We calculate the formation energies of 9 crystals that contain gallium with PBEsol, using SIESTA 5.4.2, and collect the results in the table below. The mean atomic mass is not a result of the calculations. It follows directly from the formula.

```
crystal             formation energy (eV/atom)  mean atomic mass (u)
GaAlP2 (Pmc2_1)                        −0.4686                 39.66
AlGa3P3N (Pmm2)                        −0.4617                 42.88
Ga5InN6 (Cm)                           −0.6196                 45.62
GaNi2As (Pmc2_1)                       −0.3255                 65.51
MnGa4 (Im-3m)                          −0.1715                 66.77
TiGa12 (Im-3)                          −0.1143                 68.04
Ga3InSbAs3 (Cm)                        −0.2153                 83.81
GaIn3Sb2As2 (P3m1)                     −0.0895                100.94
Ga2InBi2P (P3m1)                        0.0460                117.20
```

Of all entries, Ga2InBi2P shows the highest formation energy (0.0460 eV/atom) and Ga5InN6 the lowest (−0.6196 eV/atom). You can see a tendency for the mean atomic mass to be higher where the formation energy is higher. GaAlP2 and Ga5InN6 go against the tendency. The formation energy of GaAlP2 is higher (−0.4686 eV/atom, compared with −0.6196 eV/atom), and still its mean atomic mass is lower: 39.66 u compared with 45.62 u.